We look at 6 crystals that contain vanadium. Their net spin moment per atom and band gap were calculated with HSE03. The code was VASP. The crystal structures were relaxed beforehand with PBE. Mean atomic mass comes from the formula alone. No calculation is needed.

| crystal | net moment per atom (μB) | band gap (eV) | mean atomic mass (u) |
|---|---|---|---|
| VF2 (rutile) | 1.00 | 2.75 | 30 |
| V2Mn2O7 (C2/m) | 0.91 | 1.13 | 29 |
| VO2 (P4_2/mnm) | 0.33 | 0.00 | 28 |
| TaNb2VO8 (Cmmm) | 0.32 | 0.00 | 45 |
| VMn2PO7 (Cm) | 0.91 | 1.56 | 28 |
| Li2VTe2 (P-4m2) | 0.60 | 0.00 | 64 |

Compare band gap and net spin moment per atom. In most cases, the crystal with the larger band gap also has the larger net spin moment per atom.